The table lists the defect formation energy and density of states near the Fermi level of 7 point defects in crystals that contain indium. All values were calculated with PBEsol in the unnamed plane-wave code.

```
crystal      crystal structure                                                            defect  defect formation energy (eV)  DOS within 0.4 eV of the Fermi level (states/eV per atom)
In4BSb3As2                 R3m                       Sb vacancy (next to 4 In), cell of 29 atoms                           1.2                                                      0.212
Al3InSbAs2P               Amm2  In-on-Al antisite (next to 2 As, 2 P and 2 Sb), cell of 32 atoms                           0.8                                                      0.363
GaInSb2                     Cm                       In vacancy (10-fold site), cell of 31 atoms                           0.7                                                      0.425
Li4InAg2Bi                 R3m                 Bi-on-Li antisite (site 4 of 4), cell of 32 atoms                           1.2                                                      0.243
Ga4In2Sb3P3               Pmm2                               Sb-on-In antisite, cell of 24 atoms                           1.5                                                      0.181
In2Ni6BiSb                Pmm2                        In vacancy (site 2 of 2), cell of 29 atoms                           2.8                                                      0.698
In3Te4                   Fd-3m                 Te-on-In antisite (6-fold site), cell of 28 atoms                           1.9                                                      0.406
```

We find no clear link between the defect formation energy and the density of states near the Fermi level here. The In vacancy in In2Ni6BiSb has the highest density of states near the Fermi level in the table, 0.698 states/eV per atom. The Sb-on-In antisite in Ga4In2Sb3P3 has the lowest, 0.181 states/eV per atom.

The defect energies assume neutral defects. Atoms are exchanged with the pure elements.